Using GPAW at the PBEsol level, I obtained the formation energy and mean nearest-neighbour distance for 10 crystals of space group P4mm, as tabulated below. The mean atomic mass is taken from the formula of each crystal and does not come from the computations.

\begin{tabular}{lrrr}
\hline
crystal & formation energy (eV/atom) & mean atomic mass (u) & mean nearest-neighbour distance (Å) \\
\hline
SrTiO3 & -3.24 & 36.70 & 2.086 \\
YAlInN3 & -0.79 & 45.45 & 2.140 \\
MnAlCuSn & 0.04 & 66.04 & 2.623 \\
RuWSi3Ge & -0.28 & 73.63 & 2.519 \\
Ga4NiCu4Au & -0.06 & 78.87 & 2.529 \\
Hf5Nb3C8 & -0.86 & 79.20 & 2.244 \\
AlNiCuIr & -0.17 & 85.36 & 2.482 \\
LiLaAg4Ge4 & -0.19 & 86.78 & 2.679 \\
GeSnTeS & -0.25 & 87.75 & 2.673 \\
ScTaGe2Te2 & -0.59 & 104.39 & 2.805 \\
\hline
\end{tabular}

Of all entries, ScTaGe2Te2 has the largest mean nearest-neighbour distance (2.805 Å) and SrTiO3 the smallest (2.086 Å). As a rule, though not without exceptions, the crystals with a larger mean nearest-neighbour distance are also those whose mean atomic mass is higher.

An exception: MnAlCuSn has a larger mean nearest-neighbour distance than Hf5Nb3C8 (2.623 Å against 2.244 Å), yet its mean atomic mass of 66.04 u is lower than the 79.20 u of Hf5Nb3C8. Ga4NiCu4Au is a further exception: its mean nearest-neighbour distance is larger than that of AlNiCuIr (2.529 Å against 2.482 Å), yet its mean atomic mass is lower than that of AlNiCuIr (78.87 u against 85.36 u).